This table covers 18 crystals that contain sulfur. Its columns show the shear modulus and formation energy. Each value is the result of a calculation with PET-OMat-S+D3(BJ), done in UPET. Calculations like these cannot tell whether every one of these crystals can actually be made. Some exist only on paper.

| crystal | structure | shear modulus (GPa) | formation energy (eV/atom) |
|---|---|---|---|
| CdS | zinc blende | 17.0 | -0.6841 |
| ZrHfSn3Se5S5 | P3m1 | 21.3 | -0.8860 |
| HgS | Pnma | 11.3 | -0.1950 |
| Sn2Se3S | Pc | 19.3 | -0.4160 |
| LiInS2 | I-42d | 16.9 | -1.0469 |
| Bi4SeS3Cl4 | Pm | 9.2 | -0.8386 |
| Hf2Sn2Se5S3 | Cm | 21.2 | -0.9524 |
| Lu2CdS4 | spinel | 23.9 | -1.7892 |
| Sb4Se3S3 | P2/m | 17.6 | -0.3075 |
| Mg3HgSeS3 | P3m1 | 15.9 | -1.0964 |
| SbAsS3 | C2/m | 11.7 | -0.2601 |
| K8Se3S | Pm-3m | 7.0 | -1.1421 |
| Co2SbAsS2 | P2_1 | 89.4 | -0.5218 |
| Al8Se5S3 | Cm | 17.6 | -0.7448 |
| ZnCd8Hg3Se10S2 | P1 | 14.5 | -0.4750 |
| Hf3SeS5 | R3 | 25.7 | -1.6453 |
| Al2In4Se3S3 | Cm | 16.5 | -0.5915 |
| SnSeS | P3m1 | 19.9 | -0.4513 |

HgS has the highest formation energy in the table, at -0.1950 eV/atom. Lu2CdS4 has the lowest, at -1.7892 eV/atom. In this set, the formation energy does not track the shear modulus. The two seem unrelated. Split the table in two. The 3 crystals that contain antimony average -0.3631 eV/atom in formation energy, the rest -0.8636 eV/atom.